Comparing crystals that contain aluminium by lattice thermal conductivity at 300 K, mean nearest-neighbour distance and minimum optical phonon frequency

The table below lists the lattice thermal conductivity at 300 K, mean nearest-neighbour distance and minimum optical phonon frequency of 9 crystals that contain aluminium. All values were calculated with PBEsol in VASP 6.6.1.

```
crystal     structure  lattice thermal conductivity at 300 K (W/(m K))  mean nearest-neighbour distance (Å)  min. optical phonon at Γ (cm⁻¹)
ScAl2InN4        P2/m                                            14.14                                 2.11                              152
Ga3AlAs4         Amm2                                            29.93                                 2.45                               57
Al3SbP2          Imm2                                            27.79                                 2.41                               81
AlGa2Sb2P       I-4m2                                            16.42                                 2.53                               53
AlInO3            R3m                                            28.33                                 1.94                              180
CsAlC2O6          R-3                                             3.24                                 1.52                               72
Al3SbP2         I-4m2                                            25.25                                 2.44                               77
Sc2AlIn2N5       C2/m                                             6.56                                 2.17                              113
AlGaBi2           R3m                                            12.36                                 2.74                               28
```

In this table, a larger mean nearest-neighbour distance mostly goes along with a lower minimum optical phonon frequency. CsAlC2O6 and Sc2AlIn2N5 are one counterexample. The mean nearest-neighbour distance of Sc2AlIn2N5 (2.17 Å) is larger than that of CsAlC2O6 (1.52 Å), but the minimum optical phonon frequency of Sc2AlIn2N5 (113 cm⁻¹) is higher than that of CsAlC2O6 (72 cm⁻¹). The minimum optical phonon frequency ranges from 28 cm⁻¹ for AlGaBi2 to 180 cm⁻¹ for AlInO3.